Here are 9 crystals that contain phosphorus with their maximum zone-centre phonon frequency without LO shift and density. None of these numbers were measured. They come from MACE-MPA-0+D3(BJ) calculations run in MACE 0.3.16. Unlike the other values, the mean atomic mass is fixed by the formula alone.

| crystal | max. phonon at Γ, no LO shift (cm⁻¹) | density (g/cm³) | mean atomic mass (u) |
|---|---|---|---|
| GePTe3 (R-3) | 262 | 5.8 | 97.3 |
| Al3In2As4P (Imm2) | 401 | 4.4 | 64.1 |
| Al4Sb2AsP (Cm) | 415 | 3.8 | 57.2 |
| RuP2 (Pnnm) | 444 | 6.3 | 54.3 |
| AlGa4P5 (I-4m2) | 446 | 3.8 | 46.1 |
| SiPbAsP (R3m) | 490 | 5.4 | 85.3 |
| SrAgPO4 (Cmcm) | 1009 | 4.8 | 41.5 |
| MgAgPO4 (Cmcm) | 1046 | 4.8 | 32.4 |
| B6PN5 (P-6m2) | 1707 | 2.4 | 13.8 |

Sort the crystals by mean atomic mass, and the maximum zone-centre phonon frequency without LO shift mostly falls as you go. SiPbAsP and Al4Sb2AsP go against the trend. The mean atomic mass is 85.3 u for SiPbAsP and 57.2 u for Al4Sb2AsP. But the maximum zone-centre phonon frequency without LO shift is 490 cm⁻¹ for SiPbAsP and 415 cm⁻¹ for Al4Sb2AsP, so it is higher for SiPbAsP. Keep in mind that a calculated crystal is not always a real one. These results do not show whether each can be made, and some exist only on paper.